**Overview of density of states near the Fermi level and maximum shift of a host atom in point defects in crystals that contain ruthenium**

For 6 point defects in crystals that contain ruthenium, we calculated the density of states near the Fermi level and maximum shift of a host atom with LDA in Quantum ESPRESSO, and the results are collected below.

| crystal | crystal structure | defect | DOS within 0.4 eV of the Fermi level (states/eV per atom) | max. shift of a host atom (Å) |
|---|---|---|---|---|
| Al4Ni2AgRu | P4/mmm | Ni vacancy (site 1 of 2), cell of 31 atoms | 0.43 | 0.08 |
| LaRu2 | cubic Laves | Ru vacancy, cell of 23 atoms | 1.32 | 0.11 |
| Al2Cu3Ru3 | R-3m | Ru-on-Cu antisite (next to 2 Cu and 6 Ru), cell of 32 atoms | 0.71 | 0.11 |
| TiIrRu2O8 | Cmm2 | O vacancy (site 3 of 4), cell of 23 atoms | 0.58 | 0.20 |
| Ru | fcc | Ru interstitial, cell of 28 atoms | 0.93 | 1.04 |
| IrRu | WC type | Ir-on-Ru antisite, cell of 36 atoms | 0.93 | 0.01 |

The maximum shift of a host atom is largest for the Ru interstitial in Ru and smallest for the Ir-on-Ru antisite in IrRu, at 1.04 Å and 0.01 Å respectively. There is no clear trend linking the maximum shift of a host atom to the density of states near the Fermi level in this set.